### Table of formation energy, maximum atomic spin moment and volume per atom for crystals that contain chromium

For 13 crystals that contain chromium, I calculated the formation energy, maximum atomic spin moment and volume per atom with PBE as implemented in VASP. The results are collected in the following table. The column with the mean atomic mass is determined by the formula of each crystal rather than by the calculations.

| crystal | formation energy (eV/atom) | max. spin moment of an atom (μB) | mean atomic mass (u) | volume per atom (Å³) |
|---|---|---|---|---|
| NbCrSn (Ima2) | 0.171 | 2.51 | 87.87 | 17.93 |
| Cr6Sn5B2 (Amm2) | 0.220 | 2.23 | 71.32 | 16.24 |
| Cr13Ga7In6 (R-3m) | 0.154 | 2.47 | 71.27 | 16.27 |
| Cr9Ga2Bi (Pmmm) | 0.211 | 0.00 | 68.03 | 13.03 |
| ZrCrFe (Amm2) | -0.137 | 1.50 | 66.36 | 14.60 |
| VCr7Co4As12 (Pm) | -0.229 | 2.43 | 64.57 | 14.75 |
| MgCr2Ni4Ge6 (Cmmm) | -0.166 | 1.87 | 61.45 | 14.10 |
| YCr9Si2 (I4_1/amd) | -0.013 | 0.00 | 51.09 | 13.29 |
| MnCr11P6 (Imm2) | -0.411 | 1.49 | 45.15 | 11.68 |
| ScCrSi (Amm2) | -0.466 | 2.59 | 41.68 | 16.34 |
| Cr4Al13Ge4 (F-43m) | -0.105 | 0.45 | 40.44 | 16.07 |
| YCrO3 (R-3c) | -2.773 | 2.63 | 37.78 | 11.08 |
| CaCrO2 (P4/mmm) | -2.251 | 2.95 | 31.02 | 12.18 |

In this set, the formation energy is highest for Cr6Sn5B2 and lowest for YCrO3. There is a general tendency for the mean atomic mass to be higher when the formation energy is higher. The tendency does not hold for Cr4Al13Ge4 and VCr7Co4As12. The formation energy of Cr4Al13Ge4 is higher (-0.105 eV/atom, against -0.229 eV/atom for VCr7Co4As12). Its mean atomic mass is lower (40.44 u, against 64.57 u).